On the mean nearest-neighbour distance, formation energy and density of states near the Fermi level of crystals of space group P-6m2 that contain iridium

Collected below are the mean nearest-neighbour distance, formation energy and density of states near the Fermi level of 6 crystals of space group P-6m2 that contain iridium, obtained from PBEsol calculations carried out with VASP. Unlike the other columns, the mean atomic mass requires no calculation, since it is fixed by the formula.

| crystal | mean nearest-neighbour distance (Å) | formation energy (eV/atom) | mean atomic mass (u) | DOS within 0.2 eV of the Fermi level (states/eV per atom) |
|---|---|---|---|---|
| Ir3Ru7 | 2.637 | 0.00 | 128.42 | 0.84 |
| GaIr2Sb | 2.602 | -0.22 | 143.98 | 0.38 |
| Ga6CuIr | 2.532 | -0.10 | 84.26 | 0.39 |
| GaIr2As | 2.524 | -0.19 | 132.27 | 0.37 |
| Ti6PdIr | 2.703 | -0.32 | 73.23 | 1.40 |
| GaIr2Bi | 2.617 | 0.02 | 165.79 | 0.43 |

No crystal in the table exceeds Ti6PdIr in mean nearest-neighbour distance (2.703 Å), and none falls below GaIr2As (2.524 Å). Broadly speaking, density of states near the Fermi level and mean nearest-neighbour distance move together: the crystals whose density of states near the Fermi level is higher mostly show a larger mean nearest-neighbour distance. The tendency is not without exceptions. Thus Ga6CuIr has a higher density of states near the Fermi level than GaIr2Sb (0.39 states/eV per atom against 0.38 states/eV per atom), yet its mean nearest-neighbour distance is smaller: 2.532 Å compared with 2.602 Å. In the series GaIr2As 2.524 Å, GaIr2Sb 2.602 Å, GaIr2Bi 2.617 Å, one element is replaced at each step by the next member down its group, and the mean nearest-neighbour distance rises each time.